### Crystals that contain copper and their calculated densities of states near the Fermi level

For 11 crystals that contain copper, the table gives the densities of states near the Fermi level as obtained from MS2 calculations carried out with VASP. These calculations start from structures relaxed with r2SCAN, not with the method used for the properties themselves. The mean atomic mass in the table is not a result of the calculations but follows directly from the chemical formula.

| crystal | structure | DOS within 0.2 eV of the Fermi level (states/eV per atom) | mean atomic mass (u) |
|---|---|---|---|
| CdCu2GeO4 | I4mm | 0.38 | 47 |
| CuAu3Sn4 | P2/m | 0.33 | 141 |
| Cu3PS4 | Pm | 0.38 | 44 |
| NiCu4 | R-3m | 0.47 | 63 |
| Al6Cu2Ag | P2/m | 0.26 | 44 |
| Cu3AsSe2S2 | Cmm2 | 0.21 | 61 |
| HfCdCu2O4 | I4mm | 0.27 | 60 |
| CuAsTe2 | R-3m | 0.38 | 98 |
| NiCu5Sn2 | Amm2 | 0.39 | 77 |
| Ba2CuO3 | Immm | 0.11 | 64 |
| TiAlCuPt | F-43m | 0.40 | 83 |

Knowing the density of states near the Fermi level of a crystal in this table tells us little about its mean atomic mass. Whether each of these crystals can be made is a question these calculations do not answer, and some of them exist only on paper.